### Sheets that contain selenium and their calculated mean nearest-neighbour distance and density of states near the Fermi level

The mean nearest-neighbour distance and density of states near the Fermi level of 11 sheets that contain selenium were calculated with PBE+D3(BJ), using the unnamed plane-wave code, and are collected in the table.

\begin{tabular}{lrrr}
\hline
crystal & form & mean nearest-neighbour distance (Å) & DOS within 0.2 eV of the Fermi level (states/eV per atom) \\
\hline
NbWSeS3 & single layer & 2.4412 & 0.455 \\
TiSeS & 5 layers & 2.4504 & 0.246 \\
ScNb2InSe4S4 & 2 layers & 2.5056 & 0.176 \\
TiPtTeSe3 & 4 layers & 2.5116 & 0.262 \\
TaSnSe2S2 & 2 layers & 2.5296 & 0.408 \\
Ta2PdSe5 & single layer & 2.5539 & 0.209 \\
TaSn2Se3S3 & 2 layers & 2.5673 & 0.211 \\
HfTaSe4 & single layer & 2.6189 & 0.364 \\
ZrSnSe4 & 4 layers & 2.6997 & 0.256 \\
ZrTeSe & single layer & 2.7541 & 0.263 \\
Bi3Se4 & single layer & 2.9038 & 0.334 \\
\hline
\end{tabular}

No clear relation between mean nearest-neighbour distance and density of states near the Fermi level is apparent in this table. For TiPtTeSe3 and TaSnSe2S2, the mean nearest-neighbour distance is almost the same (2.5116 Å versus 2.5296 Å), whereas the density of states near the Fermi level differs distinctly (0.262 states/eV per atom versus 0.408 states/eV per atom).